This table covers 14 crystals of space group F-43m. Their maximum zone-centre phonon frequency without LO shift, elastic constant C12 and mean nearest-neighbour distance come from SevenNet-l3i5 calculations run in SevenNet.

| crystal | max. phonon at Γ, no LO shift (cm⁻¹) | C12 (GPa) | mean nearest-neighbour distance (Å) |
|---|---|---|---|
| TaCo4Mo | 359 | 176.91 | 2.4887 |
| Na2InPb | 132 | 20.79 | 3.3218 |
| ZnGa4CdO8 | 702 | 141.58 | 2.0308 |
| InCu2Au | 141 | 116.88 | 2.7552 |
| BaSrTaInO6 | 813 | 89.12 | 2.2056 |
| ZnAl4CdO8 | 807 | 153.97 | 1.9574 |
| NbMnGaCo | 224 | 130.68 | 2.5943 |
| GdCdHgPt | 106 | 71.06 | 3.0656 |
| ZnIn4CdO8 | 591 | 112.27 | 2.1587 |
| GaNiCuAu | 162 | 160.80 | 2.6238 |
| FeCoNi2 | 213 | 182.26 | 2.4245 |
| CoNi2W | 214 | 267.87 | 2.5005 |
| MgZrZnRu | 263 | 101.20 | 2.8102 |
| CoNi2Ru | 242 | 244.62 | 2.4666 |

In most pairs, the crystal with the larger mean nearest-neighbour distance has the lower maximum zone-centre phonon frequency without LO shift. The tendency fails for MgZrZnRu and FeCoNi2. Although MgZrZnRu has the larger mean nearest-neighbour distance, 2.8102 Å against 2.4245 Å, its maximum zone-centre phonon frequency without LO shift of 263 cm⁻¹ is higher than the 213 cm⁻¹ of FeCoNi2. Of the crystals listed, 4 contain oxygen. Their mean maximum zone-centre phonon frequency without LO shift is 728 cm⁻¹, while that of the others is 206 cm⁻¹.